Listed here are 17 crystals that contain silver with their volume per atom, net spin moment per atom and formation energy. These are calculated values, obtained with PBE+U in VASP, not measurements. The mean atomic mass listed here follows from the formula alone and is not an output of the calculations.

| crystal | volume per atom (Å³) | net moment per atom (μB) | formation energy (eV/atom) | mean atomic mass (u) |
|---|---|---|---|---|
| Gd3Cd6Ag2 (Im-3m) | 24.25 | 2.17 | -0.192 | 123.8 |
| Eu6Cu15Ag8 (Fm-3m) | 18.52 | 1.54 | -0.071 | 94.1 |
| TaCr3Ag2O8 (P6_3mc) | 12.14 | 0.64 | -2.043 | 48.6 |
| Na3FeAgO3 (Cc) | 16.08 | 0.50 | -1.312 | 35.1 |
| RbMnAgO3 (Pna2_1) | 16.98 | 0.50 | -1.310 | 49.4 |
| NaCr2Ag3O6 (Pc) | 13.52 | 0.33 | -1.296 | 45.5 |
| FeAgPtF6 (P-31c) | 14.18 | 0.33 | -1.734 | 52.5 |
| CaCrAgF6 (P-31c) | 14.80 | 0.33 | -3.036 | 34.9 |
| ZnCrAgF6 (P4_2nm) | 13.66 | 0.33 | -2.464 | 37.7 |
| NaCrAg4O4 (Pmmn) | 15.12 | 0.29 | -0.842 | 57.0 |
| La2V3Ag2O10 (I4/mmm) | 12.52 | 0.18 | -2.521 | 47.4 |
| NiAgSnO4 (Imma) | 12.92 | 0.14 | -1.302 | 49.9 |
| Ti2CrAg6F18 (P-3m1) | 15.76 | 0.07 | -2.452 | 42.1 |
| YVAgO4 (P4/nmm) | 14.36 | 0.04 | -2.515 | 44.5 |
| Mn2Ag4O5 (Fddd) | 13.59 | 0.00 | -0.970 | 56.5 |
| Eu2CuAg11 (Pmc2_1) | 20.88 | 0.00 | -0.108 | 111.0 |
| TiV2AgF11 (C2/m) | 13.88 | 0.00 | -3.048 | 31.1 |

The net spin moment per atom does not follow the formation energy in any clear way across the crystals listed.